For 6 crystals that contain tungsten, the table gives the Young's moduli as calculated with PET-MAD-S 1.6+D3(BJ) in UPET 0.3.1. The mean atomic mass follows from the chemical formula alone and did not need any calculation.

| crystal | structure | mean atomic mass (u) | Young's modulus (GPa) |
|---|---|---|---|
| W3MoTe4Se4 | Pmm2 | 122.8 | 57 |
| WMoTe2Se2 | Pmn2_1 | 115.5 | 62 |
| WMoSe3S | Pm | 91.5 | 84 |
| WO2 | P6_3/mmc | 71.9 | 146 |
| Mg3WO6 | R-3 | 35.3 | 187 |
| W2MoSi4Ge2 | C2 | 80.1 | 358 |

A higher Young's modulus mostly goes with a lower mean atomic mass in this table. Compare W2MoSi4Ge2 with WO2. The Young's modulus of W2MoSi4Ge2 is higher (358 GPa against 146 GPa), while its mean atomic mass is higher (80.1 u against 71.9 u). Looking at the Young's modulus column, the highest value belongs to W2MoSi4Ge2 (358 GPa) and the lowest to W3MoTe4Se4 (57 GPa). The 3 crystals that contain selenium have a mean Young's modulus of 68 GPa. For the others, the mean is 230 GPa.